The following table covers 14 crystals of three elements and gives their minimum direct gaps as calculated with rev-vdW-DF2 in CP2K. These calculations use structures previously relaxed with PBEsol. Unlike the other columns, the mean atomic mass follows from the formula rather than from the calculations.

```
crystal            mean atomic mass (u)  minimum direct gap (eV)
MoBi2O6 (Cmce)                     67.8                    0.347
Cd2SeS (R3m)                       84.0                    0.585
WBi2O6 (Cmce)                      77.5                    0.872
GaInP2 (I-42d)                     61.6                    1.040
Ag5Cl4F (I4/mmm)                   70.0                    1.195
AlIn3N4 (C2/m)                     53.4                    1.341
ScAuO2 (P6_3/mmc)                  68.5                    1.857
BC2N (P222_1)                      12.2                    2.267
ScInO3 (P6_3/mmc)                  41.6                    2.372
HfSnO4 (P2_1/m)                    60.2                    2.718
ZrHfO4 (Pmmn)                      55.6                    4.202
Mg4Ta2O9 (P-3c1)                   40.2                    4.342
ScPO4 (I4_1/amd)                   23.3                    4.842
YClO (P4/nmm)                      46.8                    5.120
```

In general, where the mean atomic mass is higher, the minimum direct gap is smaller. Compare YClO and BC2N. The mean atomic mass of YClO is higher, 46.8 u against 12.2 u, yet its minimum direct gap of 5.120 eV is larger than the 2.267 eV of BC2N. The 9 crystals that contain oxygen have a mean minimum direct gap of 2.964 eV, the others 1.286 eV.